## Table of elastic constant C13 and c-axis Drude plasma energy for crystals that contain niobium

Listed here are 10 crystals that contain niobium with their elastic constant C13 and c-axis Drude plasma energy. These are calculated values, obtained with r2SCAN in the unnamed plane-wave code, not measurements.

| crystal | structure | C13 (GPa) | c-axis Drude plasma energy (eV) |
|---|---|---|---|
| Nb2VCN2 | P-6m2 | 121 | 1.58 |
| Ti2NbCN2 | I4/mmm | 122 | 4.11 |
| NbVC | P3m1 | 123 | 2.94 |
| Ti2NbC2N | I4mm | 135 | 5.21 |
| Nb2RuMo | P4/mmm | 138 | 4.37 |
| NbCu2Ir | P4/mmm | 173 | 3.87 |
| TaNbN | P4/nmm | 192 | 2.68 |
| NbIr | P4/mmm | 196 | 7.79 |
| TaNbMoC2 | R3m | 202 | 6.46 |
| NbRe2 | CdI2 type | 222 | 8.23 |

Of the crystals listed, NbRe2 has the highest elastic constant C13, at 222 GPa, and Nb2VCN2 has the lowest elastic constant C13, at 121 GPa. Broadly, the c-axis Drude plasma energy follows the elastic constant C13: a higher elastic constant C13 mostly goes with a higher c-axis Drude plasma energy. Compare TaNbN with Ti2NbCN2: the elastic constant C13 of TaNbN is higher (192 GPa against 122 GPa), while its c-axis Drude plasma energy is lower (2.68 eV against 4.11 eV). This runs against the tendency. NbCu2Ir and Ti2NbC2N likewise go against the tendency. Of the two, NbCu2Ir has the higher elastic constant C13 (173 GPa, compared with 135 GPa for Ti2NbC2N), and still its c-axis Drude plasma energy of 3.87 eV is lower than the 5.21 eV of Ti2NbC2N. A mean elastic constant C13 of 141 GPa is found for the 5 crystals that contain carbon, against 184 GPa for all other crystals in the table.